Listed below are 9 crystals of space group P4/mcc with their volume per atom and formation energy, as calculated with SevenNet-0 in SevenNet 0.13.0.

```
crystal    volume per atom (Å³)  formation energy (eV/atom)
La2ScAlO6                 12.28                       -3.41
Sr2NbRuO6                 13.05                       -2.38
Sr2HfTiO6                 13.11                       -3.29
Sr2RuSnO6                 13.26                       -1.99
Sr2HfRuO6                 13.28                       -2.59
Sr2ZrTiO6                 13.35                       -3.20
Sr2ZrRuO6                 13.53                       -2.51
Nb4NiSi                   16.21                       -0.37
Nb4NiSn                   17.85                       -0.04
```

- The crystals with the larger volume per atom generally also had the higher formation energy.
- Compared with Sr2NbRuO6, Sr2ZrTiO6 had a larger volume per atom, 13.35 Å³ against 13.05 Å³, but a lower formation energy, -3.20 eV/atom against -2.38 eV/atom, contrary to the tendency.
- Taken separately, the 3 crystals that contain niobium averaged 15.70 Å³ in volume per atom, while the others averaged 13.13 Å³.
- Nb4NiSn showed the largest volume per atom in the table (17.85 Å³), while the smallest volume per atom, 12.28 Å³, was found for La2ScAlO6.